This covers 11 crystals of space group Cmmm. The volume per atom, maximum zone-centre phonon frequency without LO shift and minimum optical phonon frequency in the table were all obtained from MACE-MPA-0 calculations in MACE.

| crystal | volume per atom (Å³) | max. phonon at Γ, no LO shift (cm⁻¹) | min. optical phonon at Γ (cm⁻¹) |
|---|---|---|---|
| Ta3AlC4 | 10.9 | 699 | 84 |
| GeTeS4 | 23.1 | 284 | −88 |
| Sr3ZnO4 | 16.1 | 469 | −92 |
| TiIrO4 | 11.1 | 664 | −174 |
| TaNbO4 | 12.1 | 618 | 86 |
| NbVS4 | 19.0 | 350 | 43 |
| CoCu | 11.6 | 249 | −72 |
| WSiGe | 14.4 | 381 | 116 |
| GeTeSe4 | 27.9 | 164 | −75 |
| Zr2TiSiO8 | 11.2 | 771 | −111 |
| AlMo | 15.3 | 280 | 93 |

The volume per atom ranges from 10.9 Å³ for Ta3AlC4 up to 27.9 Å³ for GeTeSe4. The volume per atom and the maximum zone-centre phonon frequency without LO shift tend to move in opposite directions here. Where the volume per atom is larger, the maximum zone-centre phonon frequency without LO shift is usually lower. Sr3ZnO4 doesn't fit that tendency. Its volume per atom is larger than that of CoCu (16.1 Å³ against 11.6 Å³), yet its maximum zone-centre phonon frequency without LO shift is higher (469 cm⁻¹ against 249 cm⁻¹). Split the table by whether the crystals contain germanium: the 3 that do average 21.8 Å³ in volume per atom, the others 13.4 Å³.

Negative entries in the phonon table are the usual way of listing imaginary frequencies, so any of them means this form of the structure is not stable.